### Computed lattice parameter b, density and mean nearest-neighbour distance, crystals of space group Immm that contain silver

This table holds the lattice parameter b, density and mean nearest-neighbour distance of 7 crystals of space group Immm that contain silver, calculated with PBE in GPAW.

```
crystal      b (Å)  density (g/cm³)  mean nearest-neighbour distance (Å)
Na4AgCl5    5.6597             2.76                                2.821
Mg3Ag       4.8570             3.69                                2.861
Na3Ag2F5    4.8548             4.41                                2.375
InAgBi2     4.5793             9.34                                3.011
Ag2Pd       4.0307            10.59                                2.855
CuAgAu2Sn2  4.2817            11.17                                2.780
AgRu3       4.5974            11.23                                2.582
```

Of all entries, Na4AgCl5 comes out with the largest lattice parameter b (5.6597 Å). The smallest lattice parameter b is that of Ag2Pd, at 4.0307 Å. Sorting by density roughly reverses the order by lattice parameter b, since higher densities tend to come with smaller lattice parameters b. I note AgRu3 against Ag2Pd as an exception: the density is 11.23 g/cm³ vs. 10.59 g/cm³, so the density of AgRu3 is higher, while its lattice parameter b, 4.5974 Å, is larger than the 4.0307 Å I get for Ag2Pd.